Maximum shift of a host atom, defect formation energy and outward shift of the neighbours for a set of point defects in crystals that contain indium

The table lists the maximum shift of a host atom, defect formation energy and outward shift of the neighbours of 8 point defects in crystals that contain indium. All values were calculated with PBEsol in VASP.

| crystal | crystal structure | defect | max. shift of a host atom (Å) | defect formation energy (eV) | mean outward shift of neighbours (Å) |
|---|---|---|---|---|---|
| AlInO3 | P6_3/mmc | Al-on-In antisite, cell of 30 atoms | 0.2 | -3.2 | -0.2 |
| AlGaIn2N4 | P3m1 | Ga-on-In antisite (site 2 of 2), cell of 32 atoms | 0.2 | -1.4 | -0.1 |
| GaIn4As5 | R3m | Ga-on-In antisite (site 1 of 4), cell of 30 atoms | 0.2 | -0.2 | -0.1 |
| InAg3 | P-3m1 | Ag-on-In antisite, cell of 36 atoms | 0.1 | -0.2 | 0.0 |
| GaIn2N3 | P3m1 | In-on-Ga antisite (site 2 of 2), cell of 36 atoms | 0.2 | 0.7 | 0.2 |
| Ga2In3As5 | R3m | In-on-As antisite (site 5 of 5), cell of 30 atoms | 0.1 | 1.8 | 0.1 |
| Hf2InC | P6_3/mmc | C vacancy, cell of 31 atoms | 0.1 | 3.5 | 0.1 |
| GaInP2 | P-4m2 | In vacancy, cell of 31 atoms | 0.4 | 3.9 | -0.3 |

The defect formation energy does not follow the outward shift of the neighbours in any clear way here. The energies are for neutral defects. Atoms are taken from or given to the pure elements.